Calculations with SevenNet-0 in SevenNet 0.13.0 gave the Debye temperature, volume per atom and maximum zone-centre phonon frequency without LO shift of 17 crystals that contain phosphorus, which are listed here.

| crystal | structure | elastic Debye temperature (K) | volume per atom (Å³) | max. phonon at Γ, no LO shift (cm⁻¹) |
|---|---|---|---|---|
| In2PTe | R-3m | 214 | 26.0 | 119 |
| Al2In3As4P | R3m | 230 | 26.3 | 325 |
| BaFe2AsP | I4mm | 282 | 19.1 | 342 |
| Li3LaSbP | P3m1 | 283 | 20.6 | 361 |
| MoAsP | Cm | 316 | 15.9 | 336 |
| Mo2AsP | Pmn2_1 | 326 | 15.9 | 345 |
| FeCo2MoP2 | P-62m | 353 | 11.6 | 406 |
| Hf2TiP2O | I4/mmm | 357 | 16.0 | 537 |
| KP2 | cubic Laves | 379 | 19.1 | 208 |
| Al4As3P | P3m1 | 380 | 22.9 | 398 |
| Al4As3P | Cm | 390 | 22.8 | 384 |
| EuScMn4P4 | P2/m | 392 | 16.0 | 362 |
| Zr4Hf2P5C | P3m1 | 392 | 17.4 | 427 |
| Al6SbAsP4 | Cm | 396 | 22.4 | 415 |
| Li2MgPbP2O8 | P-3 | 451 | 11.2 | 1019 |
| Ca3BPO3 | P6_3/mmc | 479 | 16.7 | 1227 |
| Al6P5N | C222 | 482 | 18.6 | 440 |

Of the crystals listed, Ca3BPO3 has the highest maximum zone-centre phonon frequency without LO shift (1227 cm⁻¹) and In2PTe the lowest maximum zone-centre phonon frequency without LO shift (119 cm⁻¹). As a rule, though with exceptions, the crystals with a higher maximum zone-centre phonon frequency without LO shift also have a higher Debye temperature. Li3LaSbP and KP2 run against this tendency: Li3LaSbP has the higher maximum zone-centre phonon frequency without LO shift (361 cm⁻¹ against 208 cm⁻¹), yet its Debye temperature is lower (283 K against 379 K). Hf2TiP2O and EuScMn4P4 form a further exception: Hf2TiP2O has the higher maximum zone-centre phonon frequency without LO shift (537 cm⁻¹ against 362 cm⁻¹), yet its Debye temperature is lower than that of EuScMn4P4 (357 K against 392 K).